We calculated the densities of 17 crystals of space group Pmmm with PBE in VASP 6.6.1. The table gives the values. The mean atomic mass was taken from the chemical formula and was not calculated.

```
crystal   density (g/cm³)  mean atomic mass (u)
Si2Ge3               4.60                  54.8
In                   5.61                 114.8
CsNaP2               3.12                  54.5
CdS                  3.22                  72.2
SnO3                 4.97                  41.7
SrSb2H               3.68                  83.0
AlCu3                7.14                  54.4
Ho2O                 8.40                 115.3
Hg2O                12.58                 139.1
RbP2                 3.37                  49.1
Mo3H                 8.86                  72.2
Zr2Pd2Se             5.32                  94.9
LiBe4                1.37                   8.6
Mg2C                 2.15                  20.2
AlSiN                2.33                  23.0
Al5Cu3               4.67                  40.7
Si5Br2               2.29                  42.9
```

Of the crystals in the table, Hg2O had the highest density, at 12.58 g/cm³, and LiBe4 the lowest density, at 1.37 g/cm³. Across the table, the mean atomic mass was generally higher for crystals whose density was higher. SnO3 did not follow this tendency. Its density was higher than that of CdS (4.97 g/cm³ against 3.22 g/cm³), yet its mean atomic mass was lower, at 41.7 u against 72.2 u. We traced the lower density of CdS to its volume per atom of 37.3 Å³, against 13.9 Å³ for SnO3. Its heavier atoms were not enough to offset this. We compared the 3 crystals that contain oxygen with the rest: their mean density was 8.65 g/cm³, compared with 4.12 g/cm³ for the others.